Crystals of space group P4/mmm and their calculated minimum direct gap, volume per atom and density

Calculations with PBEsol+D3 in SIESTA 5.4.2 yielded the minimum direct gap, volume per atom and density of 6 crystals of space group P4/mmm, which are listed below. The mean atomic mass was obtained from the formula and not from the calculations.

| crystal | minimum direct gap (eV) | mean atomic mass (u) | volume per atom (Å³) | density (g/cm³) |
|---|---|---|---|---|
| GaAlN2 | 2.19 | 31.18 | 8.9 | 5.8 |
| SrCaS2 | 2.20 | 47.95 | 24.2 | 3.3 |
| KLaSn2O6 | 1.52 | 51.14 | 13.6 | 6.3 |
| Rb4HCl3 | 3.53 | 56.15 | 33.7 | 2.8 |
| BaSrCl4 | 5.45 | 61.12 | 29.5 | 3.4 |
| Rb4KNaAu2O2 | 0.33 | 82.99 | 28.2 | 4.9 |

The minimum direct gap tends to be smaller where the density is higher, although the trend is not strict. An exception is GaAlN2: its density (5.8 g/cm³) is higher than that of Rb4KNaAu2O2 (4.9 g/cm³), yet its minimum direct gap (2.19 eV) is larger than that of Rb4KNaAu2O2 (0.33 eV). The minimum direct gap is largest for BaSrCl4 (5.45 eV) and smallest for Rb4KNaAu2O2 (0.33 eV).